**Band gap and effective electron mass across crystals of space group R3m**

For 8 crystals of space group R3m, the band gap and effective electron mass were calculated with PBE. The calculations were run in VASP 6.6.1, and the results are collected in the table below.

```json
[
  {"crystal": "Al8P7N", "band gap (eV)": 0.78, "electron mass (mₑ)": 0.320},
  {"crystal": "Mg3PbTe2Se2", "band gap (eV)": 0.64, "electron mass (mₑ)": 0.240},
  {"crystal": "Y4CdAs4S", "band gap (eV)": 1.07, "electron mass (mₑ)": 0.352},
  {"crystal": "Al5Sb2As3", "band gap (eV)": 0.48, "electron mass (mₑ)": 0.088},
  {"crystal": "ZnAlTlO4", "band gap (eV)": 0.84, "electron mass (mₑ)": 0.199},
  {"crystal": "Ga3PO7", "band gap (eV)": 3.08, "electron mass (mₑ)": 0.326},
  {"crystal": "Zn3CdTe4", "band gap (eV)": 0.74, "electron mass (mₑ)": 0.068},
  {"crystal": "Al3In2P5", "band gap (eV)": 1.38, "electron mass (mₑ)": 0.370}
]
```

- The effective electron mass ranges from 0.068 mₑ for Zn3CdTe4 to 0.370 mₑ for Al3In2P5.
- In general, the effective electron mass rises with the band gap, though not in every case.
- The tendency does not hold for ZnAlTlO4 and Al8P7N. Of the two, ZnAlTlO4 has the larger band gap, at 0.84 eV compared with 0.78 eV. Its effective electron mass, however, is smaller: 0.199 mₑ compared with 0.320 mₑ.

Measured band gaps are usually larger than those calculated with PBE.